Maximum zone-centre phonon frequency without LO shift, density, minimum optical phonon frequency and mean nearest-neighbour distance for a set of crystals of space group P6_3/mmc

Here are 7 crystals of space group P6_3/mmc with their maximum zone-centre phonon frequency without LO shift, density, minimum optical phonon frequency and mean nearest-neighbour distance, all calculated with PBE in VASP.

| crystal | max. phonon at Γ, no LO shift (cm⁻¹) | density (g/cm³) | min. optical phonon at Γ (cm⁻¹) | mean nearest-neighbour distance (Å) |
|---|---|---|---|---|
| InAgO2 | 605.6 | 6.882 | 28.3 | 2.1266 |
| TiMoN2 | 594.9 | 7.188 | 126.0 | 2.1559 |
| MoP2 | 563.0 | 5.277 | 91.4 | 2.2520 |
| CaHBr | 951.5 | 3.437 | 69.5 | 2.5603 |
| Li3Bi | 397.2 | 4.515 | 38.9 | 2.7637 |
| Na2Pt | 217.7 | 6.162 | -31.5 | 2.9260 |
| Ba3BiP | 290.7 | 5.071 | -28.2 | 3.2487 |

The mean nearest-neighbour distance is largest for Ba3BiP, at 3.2487 Å, and smallest for InAgO2, at 2.1266 Å. I see a tendency for the mean nearest-neighbour distance to be smaller in crystals whose maximum zone-centre phonon frequency without LO shift is higher. CaHBr and TiMoN2 go against this: CaHBr has the higher maximum zone-centre phonon frequency without LO shift (951.5 cm⁻¹ against 594.9 cm⁻¹), yet its mean nearest-neighbour distance is larger, 2.5603 Å against 2.1559 Å.

Keep in mind that PBE tends to give slightly larger volumes than measurements do, and therefore slightly low densities. I list imaginary phonon frequencies as negative numbers here. Any negative entry therefore means that the structure is not stable in this form.